### Calculated maximum atomic spin moment and work function for sheets that contain chromium

The table lists 8 sheets that contain chromium with their maximum atomic spin moment and work function. All values were calculated with PBEsol in VASP.

| crystal | max. spin moment of an atom (μB) | work function (eV) |
|---|---|---|
| Nb2CrS6 | 2.71 | 5.77 |
| CrWPb2Te6 | 2.60 | 4.82 |
| CrNiO4 | 1.81 | 7.18 |
| CrFeO4 | 1.94 | 7.04 |
| CrWGe2Te6 | 2.90 | 4.56 |
| CrBiS4 | 2.25 | 6.17 |
| CrWSn2Te6 | 2.92 | 4.54 |
| CrFeBr4 | 3.34 | 4.60 |

On the whole, a crystal with a larger maximum atomic spin moment has a smaller work function. This is a tendency, not a law. Compare Nb2CrS6 and CrWPb2Te6. Nb2CrS6 has the larger maximum atomic spin moment, 2.71 μB against 2.60 μB. But its work function, 5.77 eV, is larger than the 4.82 eV of CrWPb2Te6. CrFeBr4 has the largest maximum atomic spin moment in the table, at 3.34 μB. CrNiO4 has the smallest maximum atomic spin moment, at 1.81 μB.